**Crystals that contain sulfur: maximum zone-centre phonon frequency without LO shift, bulk modulus and Debye temperature**

This section reports calculated maximum zone-centre phonon frequency without LO shift, bulk modulus and Debye temperature for 13 crystals that contain sulfur. All values come from PET-OMAD-S calculations carried out in UPET.

| crystal | max. phonon at Γ, no LO shift (cm⁻¹) | bulk modulus (GPa) | elastic Debye temperature (K) |
|---|---|---|---|
| Ge4Se3S (P4/mmm) | 186.95 | 63.94 | 287.4 |
| Pb10SeS9 (C2/m) | 216.70 | 52.91 | 200.8 |
| Mg3ZnTeSe2S (Amm2) | 315.49 | 46.73 | 234.9 |
| Zn2Pb6Se5S3 (Pm) | 316.92 | 43.90 | 179.6 |
| Mg5Se4S (I-4m2) | 349.18 | 47.44 | 237.5 |
| GaCuS2 (I-42d) | 351.08 | 83.15 | 349.1 |
| MgCd3Te2S2 (R3m) | 355.59 | 46.77 | 187.8 |
| SiPb3S8 (R-3m) | 369.43 | 33.25 | 205.4 |
| MgZn3HgS5 (R3m) | 391.90 | 66.40 | 278.8 |
| TiS (WC type) | 392.10 | 142.38 | 658.2 |
| ZnAl4As4S (R3m) | 438.65 | 67.64 | 360.6 |
| AlPS4 (I-4) | 538.46 | 23.92 | 304.3 |
| CdSO4 (Cmcm) | 1192.75 | 58.91 | 352.0 |

As a rule, though not without exceptions, the crystals with a higher bulk modulus are also those with a higher Debye temperature. One departure from the trend involves Pb10SeS9 and AlPS4. The bulk modulus is 52.91 GPa for Pb10SeS9 and 23.92 GPa for AlPS4, whereas the Debye temperature is 200.8 K and 304.3 K respectively, so the Debye temperature of Pb10SeS9 is lower despite its higher bulk modulus. The highest Debye temperature in the table belongs to TiS (658.2 K). The lowest Debye temperature belongs to Zn2Pb6Se5S3 (179.6 K).